Here are 8 crystals that contain germanium. For each I give the effective hole mass and volume per atom as I calculated them at the PBEsol level with GPAW 26.7.0.

\begin{tabular}{lrr}
\hline
crystal & hole mass (mₑ) & volume per atom (Å³) \\
\hline
Si5Ge7 (Cm) & 0.1 & 21.657 \\
SiGeP2O (Cc) & 0.6 & 18.645 \\
ZrHfTiGeO8 (Pm) & 1.8 & 11.265 \\
Ba2GeSnF12 (C2/m) & 3.2 & 14.440 \\
Ba2GePbF12 (C2/m) & 3.3 & 14.788 \\
GePb2Te3 (P3m1) & 0.2 & 30.693 \\
Ge3SnO8 (Cmmm) & 1.3 & 10.120 \\
Rb2Ge2I3Br3 (Cm) & 0.1 & 36.989 \\
\hline
\end{tabular}

I see a general trend: a larger effective hole mass usually comes with a smaller volume per atom. An exception I noticed is Ba2GePbF12: its effective hole mass of 3.3 mₑ is above the 1.3 mₑ of Ge3SnO8, but its volume per atom, 14.788 Å³, is larger than the 10.120 Å³ I get for Ge3SnO8. I averaged the volume per atom separately: 13.343 Å³ for the 3 crystals that contain oxygen, and 23.713 Å³ for the rest.